# Overview of crystals of space group Cm with calculated shear modulus and maximum zone-centre phonon frequency without LO shift

This table gives calculated values, not measured ones: the shear modulus and maximum zone-centre phonon frequency without LO shift of 12 crystals of space group Cm, obtained with PET-OMAD-S in UPET. The mean atomic mass in the table follows from the formula and is not a calculated result.

```
crystal       shear modulus (GPa)  max. phonon at Γ, no LO shift (cm⁻¹)  mean atomic mass (u)
Al3GaO6                      94.4                                   794                  24.7
Si9GeC2                      63.4                                   731                  29.1
YSc4InN6                    126.8                                   627                  39.0
AlGa2In2P5                   36.7                                   419                  55.1
TaNbP2                      100.4                                   414                  84.0
Al8Cu4AgIr3                  37.6                                   413                  72.2
TaNbAsP                      92.2                                   395                  94.9
Nb2AsP                       85.4                                   390                  72.9
Mg6Cd2SeS7                   15.5                                   373                  42.1
Zn2Al5Cu3                    32.6                                   369                  45.6
TaNbSi2Ge2                   99.1                                   307                  79.2
Ga3In3Sb4As2                 22.8                                   224                  99.2
```

A higher maximum zone-centre phonon frequency without LO shift tends to go with a lower mean atomic mass in this table. TaNbP2 departs from this tendency: its maximum zone-centre phonon frequency without LO shift is higher than that of Zn2Al5Cu3 (414 cm⁻¹ against 369 cm⁻¹), yet its mean atomic mass is higher (84.0 u against 45.6 u). The maximum zone-centre phonon frequency without LO shift ranges from 224 cm⁻¹ for Ga3In3Sb4As2 to 794 cm⁻¹ for Al3GaO6.